Results for the formation energy, band gap, density and mean nearest-neighbour distance of crystals that contain oxygen

For 6 crystals that contain oxygen, the formation energy, band gap, density and mean nearest-neighbour distance were computed at the PBE level with CP2K. The values are given in the table.

```json
[
  {"crystal": "Sr2NbSbO6", "structure": "Pmm2", "formation energy (eV/atom)": -2.3215, "band gap (eV)": 0.9, "density (g/cm³)": 4.68, "mean nearest-neighbour distance (Å)": 2.089},
  {"crystal": "CoP2O6", "structure": "P4_2/mnm", "formation energy (eV/atom)": -1.3468, "band gap (eV)": 0.2, "density (g/cm³)": 4.71, "mean nearest-neighbour distance (Å)": 1.762},
  {"crystal": "ZrSO", "structure": "P2_13", "formation energy (eV/atom)": -2.5419, "band gap (eV)": 2.5, "density (g/cm³)": 4.85, "mean nearest-neighbour distance (Å)": 2.267},
  {"crystal": "Ca2ZnCdO4", "structure": "P4/mmm", "formation energy (eV/atom)": -2.0035, "band gap (eV)": 0.0, "density (g/cm³)": 5.05, "mean nearest-neighbour distance (Å)": 2.359},
  {"crystal": "ZrO2", "structure": "P4_2/nmc", "formation energy (eV/atom)": -3.4012, "band gap (eV)": 4.0, "density (g/cm³)": 5.88, "mean nearest-neighbour distance (Å)": 2.088},
  {"crystal": "RuWO4", "structure": "Cmmm", "formation energy (eV/atom)": -1.5419, "band gap (eV)": 0.0, "density (g/cm³)": 8.71, "mean nearest-neighbour distance (Å)": 1.966}
]
```

The data showed a general tendency for the formation energy to be lower where the band gap was larger. One deviation concerned CoP2O6 and Ca2ZnCdO4. Although CoP2O6 had the larger band gap, with 0.2 eV against 0.0 eV, its formation energy (-1.3468 eV/atom) was higher than that of Ca2ZnCdO4 (-2.0035 eV/atom). Band gaps calculated with PBE are usually smaller than measured ones. It is known that PBE gives slightly larger volumes than measured, and hence slightly lower densities.